Formation energy, volume per atom and band gap for a set of crystals that contain carbon

This table covers 8 crystals that contain carbon. Its columns show the formation energy, volume per atom and band gap. Each value is the result of a calculation with SG4, done in VASP.

| crystal | formation energy (eV/atom) | volume per atom (Å³) | band gap (eV) |
|---|---|---|---|
| Hf4CN2 (I4/mmm) | -1.41 | 13.2 | 0.00 |
| Ti4CN2 (I4/mmm) | -1.40 | 10.8 | 0.00 |
| V2GeC (P6_3/mmc) | -0.61 | 11.5 | 0.00 |
| V2GeC (R3m) | -0.59 | 11.5 | 0.00 |
| MgBe7C4 (P-43m) | 0.00 | 7.5 | 0.77 |
| Mg3BeC2 (Pn-3m) | 0.40 | 11.7 | 0.55 |
| LuIn3C3 (P6_3/mmc) | 0.52 | 15.6 | 0.28 |
| ScIn3C3 (P6_3/mmc) | 0.55 | 15.1 | 0.42 |

Sort the crystals by formation energy, and the band gap mostly climbs along with it. LuIn3C3 and MgBe7C4 go against the trend. The formation energy is 0.52 eV/atom for LuIn3C3 and 0.00 eV/atom for MgBe7C4. But the band gap is 0.28 eV for LuIn3C3 and 0.77 eV for MgBe7C4, so it is smaller for LuIn3C3.